# Crystals that contain germanium compared by basal-plane Drude plasma energy, longitudinal speed of sound, Debye temperature and elastic constant C12

The table covers 7 crystals that contain germanium. Each row gives basal-plane Drude plasma energy, longitudinal speed of sound, Debye temperature and elastic constant C12 as calculated with r2SCAN, using the unnamed code.

```
crystal    structure  basal-plane Drude plasma energy (eV)  longitudinal speed of sound (km/s)  elastic Debye temperature (K)  C12 (GPa)
WSiGe         P4/nmm                                   2.5                               6.358                         544.04        116
RuSiGe        P4/nmm                                   3.1                               6.205                         467.37        128
BaAlGe         P-6m2                                   3.8                               4.611                         307.40         27
TaWSi2Ge2     P4/mmm                                   4.5                               6.186                         520.13        133
LaCd2Ge2       P-3m1                                   4.5                               3.771                         217.77         41
LaSi2Ge2       P-3m1                                   5.6                               4.631                         284.79         72
SrPdGe3         I4mm                                   5.7                               4.337                         272.91         59
```

The basal-plane Drude plasma energy is highest for SrPdGe3, at 5.7 eV, and lowest for WSiGe, at 2.5 eV. Crystals with a higher Debye temperature mostly have a lower basal-plane Drude plasma energy, though not without exception. Compare TaWSi2Ge2 with BaAlGe. The Debye temperature is 520.13 K for TaWSi2Ge2 and 307.40 K for BaAlGe. The basal-plane Drude plasma energy is 4.5 eV and 3.8 eV. So TaWSi2Ge2 has the higher Debye temperature and yet the higher basal-plane Drude plasma energy.